## Crystals that contain mercury: Young's modulus, longitudinal speed of sound and elastic constant C33

For 12 crystals that contain mercury, Young's modulus, longitudinal speed of sound and elastic constant C33 were calculated with LDA in VASP, and the table gives the results.

| crystal | structure | Young's modulus (GPa) | longitudinal speed of sound (km/s) | C33 (GPa) |
|---|---|---|---|---|
| MgHgSe2 | P-4m2 | 40.9 | 3.510 | 60 |
| ZnHg3Te4 | P-4m2 | 45.2 | 3.050 | 62 |
| MgHgS2 | R3m | 46.3 | 4.084 | 92 |
| ZnHg | P4/mmm | 23.2 | 2.674 | 157 |
| HgCdSe2 | P-4m2 | 42.0 | 3.330 | 69 |
| Mg2CdHg2S5 | I-4m2 | 47.6 | 4.137 | 72 |
| Mg2CdHg2Se5 | I-4m2 | 41.8 | 3.554 | 62 |
| CdHgTeSe | P3m1 | 38.7 | 3.138 | 84 |
| CdHgS2 | P-4m2 | 47.6 | 3.757 | 79 |
| Mg2CdHg2Te5 | I-4m2 | 37.3 | 3.192 | 52 |
| Hg6TeSe3S2 | P3m1 | 39.7 | 3.064 | 90 |
| HgCdTe2 | P-4m2 | 40.3 | 3.063 | 58 |

The highest longitudinal speed of sound is that of Mg2CdHg2S5, at 4.137 km/s, and the lowest is that of ZnHg, at 2.674 km/s. Where the longitudinal speed of sound is higher, the Young's modulus is mostly higher too. Mg2CdHg2Te5 and ZnHg3Te4 go against this tendency. The longitudinal speed of sound of Mg2CdHg2Te5 is 3.192 km/s and that of ZnHg3Te4 is 3.050 km/s, but the Young's modulus of Mg2CdHg2Te5, 37.3 GPa, is lower than that of ZnHg3Te4, 45.2 GPa.